**Calculated density of states near the Fermi level, Fermi velocity and mean nearest-neighbour distance of crystals that contain platinum**

Here are the density of states near the Fermi level, Fermi velocity and mean nearest-neighbour distance of 12 crystals that contain platinum, as obtained from PBE calculations with VASP 6.6.1.

| crystal | structure | DOS within 0.2 eV of the Fermi level (states/eV per atom) | mean Fermi velocity (×10⁵ m/s) | mean nearest-neighbour distance (Å) |
|---|---|---|---|---|
| ZrTaZnPt | P4mm | 0.95 | 3.7 | 2.81 |
| PtRh | P4/mmm | 1.84 | 3.9 | 2.76 |
| CuPdPtSn | F-43m | 0.41 | 8.5 | 2.75 |
| NiPdPt2 | Pmmm | 1.57 | 2.7 | 2.69 |
| Co2PdPt | Pmmm | 1.21 | 2.9 | 2.65 |
| TiCu2Pt | F-43m | 0.87 | 3.3 | 2.64 |
| MnFeCoPt | Pmmm | 0.81 | 3.4 | 2.59 |
| Co2NiPt | P4/mmm | 1.05 | 3.2 | 2.57 |
| LiFeNiPt | Pmmm | 0.71 | 3.5 | 2.53 |
| Cu3Pt | P2/m | 0.40 | 6.3 | 2.52 |
| CdPtAs2 | R3m | 0.54 | 5.9 | 2.47 |
| PtSi | zinc blende | 0.41 | 9.5 | 2.35 |

There is a tendency for the density of states near the Fermi level to be lower where the Fermi velocity is higher. PtRh and TiCu2Pt go against this: the Fermi velocity of PtRh is higher (3.9 ×10⁵ m/s against 3.3 ×10⁵ m/s), yet its density of states near the Fermi level is higher (1.84 states/eV per atom against 0.87 states/eV per atom). The Fermi velocity ranges from 2.7 ×10⁵ m/s for NiPdPt2 up to 9.5 ×10⁵ m/s for PtSi.